Elastic constant C33 and density of crystals that contain copper

For 6 crystals that contain copper, elastic constant C33 and density were calculated with PET-OMat-S in UPET and are tabulated below. Mean atomic masses derive from the chemical formulas, not from the calculations.

```
crystal              mean atomic mass (u)  C33 (GPa)  density (g/cm³)
TiCuW (P4/nmm)                         98      286.3            11.05
NaLiCu2Te2 (P-3m1)                     69       47.7             5.37
CuGeTeSe (P4/mmm)                      86      112.2             6.60
Ni2Cu3Pd4Sn3 (P3m1)                    91      220.3             9.96
Cu7Rh (P-6m2)                          68      252.8             8.48
CuPtTe2 (P4/mmm)                      128      177.7            10.02
```

A higher density tends to go with a higher elastic constant C33. Counter to this, the elastic constant C33 of CuPtTe2 (177.7 GPa) is lower than that of Cu7Rh (252.8 GPa), although CuPtTe2 has the higher density (10.02 g/cm³ against 8.48 g/cm³). TiCuW has the highest elastic constant C33 (286.3 GPa), NaLiCu2Te2 the lowest (47.7 GPa).